## Computed longitudinal speed of sound, transverse speed of sound and density for crystals of space group P-1

All values in the table were calculated with PET-OMat-S using UPET. They cover the longitudinal speed of sound, transverse speed of sound and density of 7 crystals of space group P-1.

```
crystal     longitudinal speed of sound (km/s)  transverse speed of sound (km/s)  density (g/cm³)
Pb10TeSeS8                                3.28                               1.8              7.5
Pt4Se3S                                   3.96                               1.8             11.1
Si5Pb                                     5.41                               3.1              4.1
MnAs4                                     5.15                               3.0              6.4
YAl10InN12                                9.49                               5.7              4.7
WMoO6                                     4.18                               2.6              5.6
Sc2AlGaN4                                 8.78                               5.2              4.8
```

Across the table, transverse speed of sound and longitudinal speed of sound largely rise together. The longitudinal speed of sound ranges from 3.28 km/s for Pb10TeSeS8 to 9.49 km/s for YAl10InN12. Calculations of this kind say nothing about synthesisability. Some of the crystals listed are known only on paper.